## Computed change in volume per atom and distance to the site's neighbours for a set of copper-doped crystals

The table below collects the calculated change in volume per atom and distance to the site's neighbours of 7 copper-doped crystals, obtained with r2SCAN in VASP.

| crystal | crystal structure | defect | change in volume (%) | mean distance to neighbours (Å) |
|---|---|---|---|---|
| Y2NiPdBi2 | R3m | Cu-doped, cell of 24 atoms | 0.913 | 2.8708 |
| IrRu5 | R32 | Cu-doped, cell of 24 atoms | -0.580 | 2.6748 |
| Al7Co | P2/m | Cu-doped, cell of 32 atoms | -1.017 | 2.7724 |
| Sr3CrN3 | P6_3/m | Cu-doped, cell of 28 atoms | -1.137 | 2.0044 |
| AlCo2Si2 | P-3m1 | Cu-doped, cell of 30 atoms | 1.000 | 2.5087 |
| Cr3Si | Pm-3n | Cu-doped, cell of 32 atoms | 0.426 | 2.6170 |
| SrCd2As2 | P-3m1 | Cu-doped, cell of 30 atoms | -1.365 | 2.6986 |

Across the table, the change in volume per atom is largest for Cu-doped AlCo2Si2 (1.000 %) and smallest for Cu-doped SrCd2As2 (-1.365 %). In this table the change in volume per atom and the distance to the site's neighbours show no clear relation.